Crystals of space group Pm that contain carbon: calculated lattice parameter b, lattice parameter a and formation energy

The following table summarises calculated lattice parameter b, lattice parameter a and formation energy for 8 crystals of space group Pm that contain carbon, obtained with LDA in Quantum ESPRESSO. The mean atomic mass listed in the table is obtained from the formula, not from the calculations.

```json
[
  {"crystal": "TaSiC2", "mean atomic mass (u)": 58.3, "b (Å)": 3.182, "a (Å)": 5.6607, "formation energy (eV/atom)": 0.060},
  {"crystal": "Nb2W3C2N3", "mean atomic mass (u)": 80.3, "b (Å)": 2.815, "a (Å)": 5.0164, "formation energy (eV/atom)": -0.840},
  {"crystal": "Zr3Hf3C2N2", "mean atomic mass (u)": 86.1, "b (Å)": 3.234, "a (Å)": 5.6162, "formation energy (eV/atom)": -1.313},
  {"crystal": "HfSiC2", "mean atomic mass (u)": 57.6, "b (Å)": 3.219, "a (Å)": 5.4749, "formation energy (eV/atom)": -0.168},
  {"crystal": "WSiC2", "mean atomic mass (u)": 59.0, "b (Å)": 3.097, "a (Å)": 5.6131, "formation energy (eV/atom)": 0.300},
  {"crystal": "Ta2W3C2N3", "mean atomic mass (u)": 97.9, "b (Å)": 2.819, "a (Å)": 5.0084, "formation energy (eV/atom)": -0.843},
  {"crystal": "V2W3C2N3", "mean atomic mass (u)": 71.9, "b (Å)": 2.737, "a (Å)": 4.8586, "formation energy (eV/atom)": -0.843},
  {"crystal": "NbSiC2", "mean atomic mass (u)": 36.3, "b (Å)": 3.176, "a (Å)": 5.6699, "formation energy (eV/atom)": 0.099}
]
```

The lattice parameter a and the lattice parameter b broadly rise together. Where the lattice parameter a is larger, the lattice parameter b is usually larger too. A counterexample is provided by NbSiC2, whose lattice parameter a of 5.6699 Å is larger than the 5.6162 Å of Zr3Hf3C2N2, while its lattice parameter b of 3.176 Å is smaller than that of Zr3Hf3C2N2, which is 3.234 Å. No steady rise or fall of the lattice parameter a is seen in V2W3C2N3 4.8586 Å, Nb2W3C2N3 5.0164 Å, Ta2W3C2N3 5.0084 Å, a series whose members differ only in one element taken from successive rows of the same group. Taking the 4 crystals that contain tungsten as one group, their mean lattice parameter a comes to 5.1241 Å, against 5.6054 Å for all other crystals in the table. At 5.6699 Å, the lattice parameter a of NbSiC2 is largest among these crystals, and at 4.8586 Å, that of V2W3C2N3 is smallest. Some of these crystals exist only on paper, and calculations of this kind do not reveal whether they can be made.